### Calculated volume per atom, Fermi velocity and density across crystals that contain silicon

For 11 crystals that contain silicon, the volume per atom, Fermi velocity and density listed here were calculated with PBEsol, using GPAW.

| crystal | structure | volume per atom (Å³) | mean Fermi velocity (×10⁵ m/s) | density (g/cm³) |
|---|---|---|---|---|
| SiGe2C | R3m | 15.388 | 8.71 | 5.00 |
| GeSiC2 | Pmm2 | 11.624 | 7.63 | 4.45 |
| CaAlSi | P-6m2 | 21.755 | 6.64 | 2.42 |
| LaPt2Si | R-3m | 19.897 | 6.22 | 11.62 |
| LaSi2 | P6/mmm | 21.006 | 5.88 | 5.14 |
| Zr2SiC | R-3m | 15.731 | 5.78 | 5.87 |
| LiNi2Si | Heusler | 10.386 | 5.19 | 6.09 |
| ZnSiP2 | P3m1 | 18.892 | 3.83 | 3.42 |
| Nb2SiS | Imm2 | 15.777 | 3.22 | 6.47 |
| HgRu2Si | P4/mmm | 14.498 | 3.14 | 12.34 |
| PdMoSi | half-Heusler | 16.749 | 2.04 | 7.62 |

Within this set, knowing the density gives no clear indication of the volume per atom. The density of a crystal is the mean atomic mass over the volume per atom, and for masses in u and volumes in Å³ a factor of 1.6605 converts the result to g/cm³. Between LiNi2Si and CaAlSi lies the full spread in volume per atom, from 10.386 Å³ to 21.755 Å³.